### Calculated mean nearest-neighbour distance, Debye temperature, formation energy and elastic constant C44 of crystals that contain indium

Table 1 lists the mean nearest-neighbour distance, Debye temperature, formation energy and elastic constant C44 of 11 crystals that contain indium. I calculated all values with HSE06 in the unnamed code.

<table>
<tr><th>crystal</th><th>mean nearest-neighbour distance (Å)</th><th>elastic Debye temperature (K)</th><th>formation energy (eV/atom)</th><th>C44 (GPa)</th></tr>
<tr><td>GaIn4N5 (R-3m)</td><td>2.267</td><td>503.0</td><td>0.248</td><td>104.13</td></tr>
<tr><td>V2In (I4/mmm)</td><td>2.612</td><td>467.5</td><td>−0.045</td><td>114.90</td></tr>
<tr><td>Ti2In (P6_3/mmc)</td><td>2.763</td><td>402.0</td><td>−0.150</td><td>59.38</td></tr>
<tr><td>InMo3 (P4/mmm)</td><td>2.720</td><td>387.9</td><td>0.270</td><td>114.74</td></tr>
<tr><td>InNi3 (I4/mmm)</td><td>2.573</td><td>339.3</td><td>−0.015</td><td>92.58</td></tr>
<tr><td>Y3InO (Pm-3m)</td><td>2.580</td><td>336.6</td><td>−1.504</td><td>52.72</td></tr>
<tr><td>InSb2BrO4 (P4/mmm)</td><td>2.317</td><td>328.6</td><td>−1.279</td><td>22.06</td></tr>
<tr><td>In2Ni6C (Fm-3m)</td><td>2.054</td><td>314.9</td><td>−0.118</td><td>51.90</td></tr>
<tr><td>La3InO (Pm-3m)</td><td>2.749</td><td>275.7</td><td>−1.524</td><td>42.10</td></tr>
<tr><td>In4CoPd (P4/mmm)</td><td>2.682</td><td>251.4</td><td>−0.118</td><td>36.05</td></tr>
<tr><td>In2Rh (antifluorite)</td><td>2.736</td><td>232.0</td><td>−0.448</td><td>31.56</td></tr>
</table>

Crystals with a higher elastic constant C44 tend to have a higher Debye temperature as well, although the trend is not strict. An exception is La3InO: its elastic constant C44 of 42.10 GPa is higher than that of InSb2BrO4 (22.06 GPa), but its Debye temperature is lower, 275.7 K compared with 328.6 K. Of the crystals in the table, GaIn4N5 has the highest Debye temperature, 503.0 K, and In2Rh has the lowest, 232.0 K.